All values in the table below are results of calculations with PET-OMat-S in UPET. They give the Debye temperature, formation energy and Poisson's ratio of 7 crystals of space group Cmm2 that contain iron.

| crystal | elastic Debye temperature (K) | formation energy (eV/atom) | Poisson's ratio |
|---|---|---|---|
| Fe7NiB4 | 633.55 | -0.292 | 0.2793 |
| Mn3Fe5 | 443.61 | 0.039 | 0.2997 |
| ZrFe3Mo3Si6 | 522.59 | -0.325 | 0.2702 |
| VFe7B4 | 664.57 | -0.340 | 0.2318 |
| Fe7CoB4 | 647.70 | -0.302 | 0.2737 |
| ZrFe3Mo3Sn6 | 347.79 | -0.018 | 0.2634 |
| ZrFe3Mo3Ge6 | 428.77 | -0.189 | 0.2737 |

With respect to the formation energy, the extremes are Mn3Fe5 at 0.039 eV/atom and VFe7B4 at -0.340 eV/atom. The Debye temperature and the formation energy tend to move in opposite directions across the table. The tendency does not hold for Fe7NiB4 and ZrFe3Mo3Si6. With a Debye temperature of 633.55 K, Fe7NiB4 exceeds ZrFe3Mo3Si6 (522.59 K), but the formation energy of Fe7NiB4, -0.292 eV/atom, is higher than that of ZrFe3Mo3Si6, -0.325 eV/atom. In the series ZrFe3Mo3Si6 -0.325 eV/atom, ZrFe3Mo3Ge6 -0.189 eV/atom, ZrFe3Mo3Sn6 -0.018 eV/atom, a single element is replaced by the next one down its group, and the formation energy rises at each step.